Calculated mean nearest-neighbour distance and formation energy of crystals of space group I-4m2

The mean nearest-neighbour distance and formation energy of 6 crystals of space group I-4m2 in this table come from SevenNet-0 calculations in SevenNet.

```json
[
  {"crystal": "HfVNiSi2", "mean nearest-neighbour distance (Å)": 2.4572, "formation energy (eV/atom)": -0.62},
  {"crystal": "TiTaPN", "mean nearest-neighbour distance (Å)": 2.1664, "formation energy (eV/atom)": -1.00},
  {"crystal": "ZrTi2GeO8", "mean nearest-neighbour distance (Å)": 1.8516, "formation energy (eV/atom)": -2.52},
  {"crystal": "LaNbSiGeO8", "mean nearest-neighbour distance (Å)": 1.8026, "formation energy (eV/atom)": -2.51},
  {"crystal": "ZrHfSiGeO8", "mean nearest-neighbour distance (Å)": 1.7764, "formation energy (eV/atom)": -2.87},
  {"crystal": "Hf2SiGeO8", "mean nearest-neighbour distance (Å)": 1.7722, "formation energy (eV/atom)": -2.92}
]
```

The formation energy and the mean nearest-neighbour distance tend to rise together: a higher formation energy mostly comes with a larger mean nearest-neighbour distance. An exception: LaNbSiGeO8 has a higher formation energy than ZrTi2GeO8 (-2.51 eV/atom against -2.52 eV/atom), while its mean nearest-neighbour distance is smaller (1.8026 Å against 1.8516 Å).